Listed below are the band gap, effective electron mass and effective hole mass of 18 crystals of space group Pm, as calculated with mBJ using VASP. The geometries were not relaxed in these calculations but had been optimized earlier with PBEsol. Unlike the other columns, the mean atomic mass is not obtained from the calculations but from the formula of each crystal.

| crystal | band gap (eV) | mean atomic mass (u) | electron mass (mₑ) | hole mass (mₑ) |
|---|---|---|---|---|
| AlGa2InSb2As2 | 0.69 | 84 | 0.121 | 0.178 |
| AlGa3SbAs3 | 0.70 | 73 | 0.094 | 0.186 |
| Al5GaSb5As | 1.07 | 74 | 0.139 | 0.219 |
| Al5GaSb3As3 | 1.26 | 66 | 0.175 | 0.239 |
| Al10Sb3As2P5 | 1.33 | 47 | 0.321 | 0.356 |
| Al5SbAsP3 | 1.29 | 42 | 0.332 | 0.411 |
| YSc4AlN6 | 1.12 | 32 | 0.351 | 0.445 |
| Cd4TeSeS2 | 1.59 | 90 | 0.212 | 0.449 |
| Ca12As3PN4 | 1.70 | 40 | 0.484 | 0.458 |
| ZnSnSe2 | 0.81 | 86 | 0.303 | 0.471 |
| YScAl4N6 | 2.26 | 27 | 0.448 | 0.560 |
| Ca12AsP3N4 | 1.90 | 35 | 0.578 | 0.584 |
| Si8GeSnC10 | 1.83 | 27 | 0.371 | 0.648 |
| Ag2H2SeO | 1.01 | 52 | 0.286 | 0.684 |
| Al3BiO6 | 1.70 | 39 | 0.869 | 1.329 |
| TiCdH2O4 | 3.48 | 28 | 2.977 | 1.348 |
| SiGe2SnO8 | 3.46 | 35 | 0.321 | 1.711 |
| WPbO5 | 1.46 | 67 | 0.461 | 2.381 |

- The effective hole mass ranges from 0.178 mₑ for AlGa2InSb2As2 to 2.381 mₑ for WPbO5.
- The effective hole masses and effective electron masses in the table are broadly correlated: crystals with a larger effective hole mass mostly show a larger effective electron mass.
- Counter to this tendency, the effective electron mass of SiGe2SnO8 (0.321 mₑ) is smaller than that of Ca12As3PN4 (0.484 mₑ), even though the effective hole mass of SiGe2SnO8 is larger (1.711 mₑ vs 0.458 mₑ).
- Another deviation is observed for Ag2H2SeO and YSc4AlN6. The larger effective hole mass is obtained for Ag2H2SeO (0.684 mₑ, against 0.445 mₑ for YSc4AlN6), but the effective electron mass of Ag2H2SeO, 0.286 mₑ, is smaller than the value of 0.351 mₑ obtained for YSc4AlN6.
- Comparable values of the effective hole mass are obtained for Al3BiO6 and TiCdH2O4 (1.329 mₑ and 1.348 mₑ). Their effective electron masses, however, are clearly different: 0.869 mₑ for Al3BiO6 and 2.977 mₑ for TiCdH2O4.
- When the crystals are divided according to whether they contain oxygen, the mean effective hole mass is 1.491 mₑ for the 5 that do and 0.400 mₑ for those that do not.